**Data set of surface energy and band gap for films that contain boron**

This data set lists the surface energy and band gap of 9 films that contain boron, all calculated with r2SCAN in GPAW.

| crystal | crystal structure | film | surface energy (J/m²) | band gap (eV) |
|---|---|---|---|---|
| V3B2(100) | P4/mbm | 5.7 Å | 4.1 | 0.0 |
| HfB2(11-20) | P6/mmm | 6.3 Å | 3.7 | 0.0 |
| AlRe2B2(110) | Cmmm | 11.7 Å | 2.9 | 0.0 |
| AlBN2(010) | Cm | 4.0 Å | 2.8 | 1.5 |
| CoNiB2(001) | P2_1/m | 16.0 Å | 2.4 | 0.0 |
| BSb(110) | zinc blende | 9.2 Å | 1.3 | 0.3 |
| B4PN3(010) | Cm | 6.8 Å | 1.0 | 1.6 |
| ZrBN2Cl(100) | I-4m2 | 3.9 Å | 0.4 | 3.1 |
| BN(10-10) | wurtzite | 6.6 Å | -0.4 | 4.8 |

Averaged over the 4 crystals that contain nitrogen, the band gap is 2.8 eV. For the remaining crystals the mean is 0.1 eV. As a general tendency, the band gap is smaller where the surface energy is higher. Not every pair follows the trend. AlBN2(010), whose surface energy is higher than that of CoNiB2(001) (2.8 J/m² versus 2.4 J/m²), has a band gap of 1.5 eV, which is larger than the 0.0 eV found for CoNiB2(001).